Listed in the table are the band gap and electron affinity of 13 films with (110) faces, computed with PBEsol using the unnamed code.

\begin{tabular}{lrrrr}
\hline
crystal & crystal structure & film & band gap (eV) & electron affinity (eV) \\
\hline
TiO2(110) & I4\_1/amd & 12.0 Å & 2.3 & 4.535 \\
GaAlAs2(110) & I-42d & 6.0 Å & 0.2 & 5.002 \\
HgZnTe2(110) & I-42d & 8.9 Å & 1.1 & 3.909 \\
In2PN(110) & Pmc2\_1 & 13.3 Å & 0.5 & 4.736 \\
YTaO4(110) & C2/c & 4.7 Å & 4.5 & 1.883 \\
BaSe(110) & rock salt & 6.9 Å & 1.1 & 2.489 \\
MgVO3(110) & Cmcm & 4.7 Å & 1.2 & 3.487 \\
HgTe(110) & – & 12 Å, Te at the surface & 0.4 & 4.446 \\
CuBSe2(110) & I-42d & 9.3 Å & 1.1 & 4.039 \\
ReMoTe2S2(110) & Imm2 & 10.1 Å & 0.1 & 4.572 \\
GaP(110) & zinc blende & 3.8 Å & 1.8 & 3.816 \\
Mg2SbN3(110) & Cmc2\_1 & 10.2 Å & 1.2 & 4.352 \\
SrF2(110) & – & 8 Å, Sr at the surface & 5.7 & 0.926 \\
\hline
\end{tabular}

- As a rule, though not without exceptions, the crystals whose band gap is larger have a smaller electron affinity.
- TiO2(110) and BaSe(110) are an example that does not fit. Although the band gap of TiO2(110) is larger (2.3 eV, versus 1.1 eV for BaSe(110)), its electron affinity is larger (4.535 eV, versus 2.489 eV).
- At one end of the range is GaAlAs2(110), whose electron affinity is largest in the table at 5.002 eV, and at the other end is SrF2(110), whose electron affinity is smallest, at 0.926 eV.